**Calculated elastic constant C11, density, elastic constant C44 and transverse speed of sound of crystals of two elements**

Listed below are 8 crystals of two elements together with their elastic constant C11, density, elastic constant C44 and transverse speed of sound. Each value comes from a calculation with PW91 in SIESTA.

<table>
<tr><th>crystal</th><th>structure</th><th>C11 (GPa)</th><th>density (g/cm³)</th><th>C44 (GPa)</th><th>transverse speed of sound (km/s)</th></tr>
<tr><td>CdSe</td><td>wurtzite</td><td>73.1</td><td>5.4</td><td>12.94</td><td>1.65</td></tr>
<tr><td>HgTe</td><td>zinc blende</td><td>51.4</td><td>7.4</td><td>17.88</td><td>1.27</td></tr>
<tr><td>CdTe</td><td>zinc blende</td><td>52.1</td><td>5.5</td><td>18.54</td><td>1.55</td></tr>
<tr><td>SiSn</td><td>P3m1</td><td>111.6</td><td>4.3</td><td>33.64</td><td>2.94</td></tr>
<tr><td>CdO</td><td>rock salt</td><td>205.8</td><td>7.9</td><td>51.86</td><td>2.60</td></tr>
<tr><td>YGa2</td><td>P6/mmm</td><td>169.7</td><td>6.0</td><td>52.17</td><td>2.95</td></tr>
<tr><td>WN</td><td>WC type</td><td>640.5</td><td>15.8</td><td>106.18</td><td>3.21</td></tr>
<tr><td>Mo3Si</td><td>Pm-3n</td><td>465.4</td><td>8.8</td><td>106.84</td><td>3.79</td></tr>
</table>

Of the crystals in the table, Mo3Si has the highest transverse speed of sound, at 3.79 km/s, and HgTe has the lowest, at 1.27 km/s. The transverse speed of sound and the elastic constant C44 mostly move in the same direction. A crystal with a higher transverse speed of sound usually also has a higher elastic constant C44. Comparing CdSe with HgTe shows an exception. The transverse speed of sound of CdSe is higher (1.65 km/s against 1.27 km/s), while its elastic constant C44 is lower (12.94 GPa against 17.88 GPa). The mean transverse speed of sound is 1.93 km/s for the 3 crystals that contain cadmium, and 2.83 km/s for all the others.